# Table of Fermi velocity and density of states near the Fermi level for crystals with the fcc structure

We calculated the Fermi velocity and density of states near the Fermi level of 10 crystals with the fcc structure with PBE in FLEUR MaX-R8.1, and the table summarizes the results. We took the structures as relaxed with LDA and did not relax them again.

| crystal | mean Fermi velocity (×10⁵ m/s) | DOS within 0.2 eV of the Fermi level (states/eV per atom) |
|---|---|---|
| Au | 13.6 | 0.28 |
| Cu | 11.0 | 0.29 |
| In | 15.3 | 0.43 |
| Co | 3.9 | 1.09 |
| Mo | 5.7 | 1.20 |
| W | 5.1 | 1.22 |
| Mn | 4.3 | 1.38 |
| Fe | 3.9 | 1.55 |
| Ti | 3.8 | 1.56 |
| Pt | 4.4 | 1.75 |

Looking at the density of states near the Fermi level column, the largest value is 1.75 states/eV per atom for Pt and the smallest is 0.28 states/eV per atom for Au. The density of states near the Fermi level and the Fermi velocity tend to move in opposite directions here: a higher density of states near the Fermi level usually comes with a lower Fermi velocity. The trend does not hold for Pt and Co. The density of states near the Fermi level is 1.75 states/eV per atom for Pt and 1.09 states/eV per atom for Co, while the Fermi velocity is 4.4 ×10⁵ m/s and 3.9 ×10⁵ m/s respectively, so the Fermi velocity of Pt is higher.